**Calculated values of minimum direct gap and electron affinity across films with (10-10) faces**

The table that follows reports the minimum direct gap and electron affinity of 12 films with (10-10) faces, each calculated with PBEsol in the unnamed code.

```
crystal                crystal structure                   film  minimum direct gap (eV)  electron affinity (eV)
Mg3N2(10-10)                    P6_3/mmc                  6.0 Å                     0.46                     3.0
CdO(10-10)                      wurtzite                  6.3 Å                     0.62                     5.3
In6SbAs3P2(10-10)                   P31m                 12.9 Å                     0.83                     4.2
Ge3Sn(10-10)                       P-3m1        3.6 Å, H-capped                     1.09                     3.6
Al2Ga2In2As3P3(10-10)                  –  7 Å, P at the surface                     1.16                     4.2
GaN(10-10)                      wurtzite                 13.8 Å                     1.62                     4.1
K2Ge2Pb2O7(10-10)                    P-3                 15.0 Å                     2.53                     2.3
AlN(10-10)                      wurtzite                  8.1 Å                     2.66                     3.1
Cs5RbCl6(10-10)                    P-3m1                 12.6 Å                     3.37                     2.1
Li2HCl(10-10)                       R-3m                  5.8 Å                     3.80                     1.7
Ca2PbF6(10-10)                     P-3m1                 10.3 Å                     4.68                     2.0
K2TiF6(10-10)                      P-3m1                  9.9 Å                     5.01                     2.5
```

Among these crystals, K2TiF6(10-10) has the largest minimum direct gap at 5.01 eV, while Mg3N2(10-10) has the smallest at 0.46 eV. As a rule, though not without exceptions, a larger electron affinity goes along with a smaller minimum direct gap in this set. The trend does not hold for Al2Ga2In2As3P3(10-10) and Mg3N2(10-10). Although the electron affinity of Al2Ga2In2As3P3(10-10), 4.2 eV, is larger than that of Mg3N2(10-10), 3.0 eV, its minimum direct gap is larger, at 1.16 eV against 0.46 eV.